**Calculated Poisson's ratio and transverse speed of sound for crystals that contain silicon**

The Poisson's ratio and transverse speed of sound in this table come from PBEsol calculations in GPAW 26.7.0 and cover 10 crystals that contain silicon. I took the mean atomic mass straight from the formula, not from the calculations.

```
crystal    structure  mean atomic mass (u)  Poisson's ratio  transverse speed of sound (km/s)
Mg4SiGe       P4/mmm                  33.0             0.19                             4.104
SiO2          P3_221                  20.0             0.08                             3.860
SiGe              Cm                  50.4             0.22                             3.781
SiGe           P-3m1                  50.4             0.22                             3.778
Si3Ge3SnC         Cm                  54.1             0.24                             3.541
Ru4Si3Ge          R3                  70.1             0.30                             3.443
SiGe11            Cm                  68.9             0.22                             3.140
Si6SnPb          R3m                  61.8             0.27                             3.018
SrSi2         P4_132                  47.9             0.29                             2.958
LuIn2Si       P4/mmm                 108.2             0.31                             1.962
```

- I see a general tendency for a higher Poisson's ratio to go with a lower transverse speed of sound.
- One case against the trend: for Si3Ge3SnC the Poisson's ratio is 0.24 and the transverse speed of sound is 3.541 km/s, for SiGe11 the Poisson's ratio is 0.22 and the transverse speed of sound is 3.140 km/s. The higher Poisson's ratio here comes with the higher transverse speed of sound.
- Poisson's ratio ranges from 0.08 for SiO2 up to 0.31 for LuIn2Si.